Below are density of states near the Fermi level and Fermi velocity of 12 crystals of three elements. We calculated them with FLEUR at the LDA (VWN) level. The crystal structures were relaxed beforehand with PBEsol. The mean atomic mass is not a calculated result. It follows from the formula.

| crystal | structure | DOS within 0.2 eV of the Fermi level (states/eV per atom) | mean Fermi velocity (×10⁵ m/s) | mean atomic mass (u) |
|---|---|---|---|---|
| ScPd2Sn | Heusler | 0.496 | 4.91 | 94.1 |
| Co2AuSn | P4/mmm | 0.914 | 1.89 | 108.4 |
| Cu2AgAu | Pmm2 | 0.283 | 9.43 | 108.0 |
| Zr2CO | P4/mmm | 0.359 | 7.50 | 52.6 |
| ZrTaN2 | P-3m1 | 0.408 | 4.93 | 75.0 |
| CdAgSb | half-Heusler | 0.319 | 9.24 | 114.0 |
| FeIr2Sn | Heusler | 1.520 | 1.71 | 139.7 |
| NbCo2Rh | P4/mmm | 0.873 | 3.16 | 78.4 |
| LuGaIn2 | P4/mmm | 0.397 | 7.45 | 118.6 |
| HgGeBi2 | P3m1 | 0.492 | 4.33 | 172.8 |
| MnCr2Co | P3m1 | 1.395 | 2.29 | 54.5 |
| HfNi2Sb | Heusler | 0.348 | 6.42 | 104.4 |

A higher Fermi velocity mostly goes with a lower density of states near the Fermi level here. The tendency does not hold for ScPd2Sn compared with HgGeBi2. ScPd2Sn has the higher Fermi velocity, 4.91 ×10⁵ m/s against 4.33 ×10⁵ m/s. Its density of states near the Fermi level of 0.496 states/eV per atom is still higher than the 0.492 states/eV per atom of HgGeBi2. The highest Fermi velocity in the table belongs to Cu2AgAu, at 9.43 ×10⁵ m/s. The lowest belongs to FeIr2Sn, at 1.71 ×10⁵ m/s.